Table of elastic constant C44 and mean nearest-neighbour distance for crystals of the CsCl type

The elastic constant C44 and mean nearest-neighbour distance in the following table are calculated values. They were obtained with optB88-vdW in SIESTA 5.4.2 for 10 crystals of the CsCl type.

```
crystal  C44 (GPa)  mean nearest-neighbour distance (Å)
AlCo           137                               2.4795
LaIn            36                               3.4283
MgAg            50                               2.8769
LiMg            36                               2.9710
AlRu           118                               2.6164
TiRu            86                               2.6707
AlCu            44                               2.6028
TiPt            52                               2.7520
ZnNi           116                               2.4912
LaAg            27                               3.2871
```

The mean nearest-neighbour distance and the elastic constant C44 tend to move in opposite directions in this table, although not every pair of crystals follows the pattern. TiRu and AlCu go against this tendency. The mean nearest-neighbour distance is 2.6707 Å for TiRu and 2.6028 Å for AlCu, so it is larger for TiRu, but the elastic constant C44 of TiRu is higher: 86 GPa compared with 44 GPa. AlRu and AlCu have nearly the same mean nearest-neighbour distance (2.6164 Å and 2.6028 Å), but their elastic constant C44 differs clearly: 118 GPa against 44 GPa.